# Crystals of space group R3m: density and elastic constant C33

Using LDA in CP2K 2026.2, we calculated the density and elastic constant C33 of 12 crystals of space group R3m, and the results are listed below. Unlike the other columns, the mean atomic mass comes straight from the formula rather than from the calculations.

```
crystal    mean atomic mass (u)  density (g/cm³)  C33 (GPa)
AlInSbN                   69.39              5.5     150.39
AlInAs2                   72.91              4.9     127.47
CdTe                     120.00              5.9      76.02
ScAsTe2Se                 90.81              6.0      75.38
GeSe                      75.80              5.9      65.96
Bi3SbSe6                 122.25              7.6      57.84
GeSnTeSe                  99.48              6.4      55.47
Ge4Te3Se                  94.04              6.2      54.22
Sc2TeSe2                  75.09              5.2      52.81
BiAsTe2S                 114.23              7.0      43.27
BN                        12.41              2.4      29.87
BP                        20.89              2.3      18.51
```

For these crystals, elastic constant C33 and mean atomic mass do not follow each other in any clear way. The highest elastic constant C33 in the table belongs to AlInSbN (150.39 GPa). The lowest elastic constant C33 belongs to BP (18.51 GPa).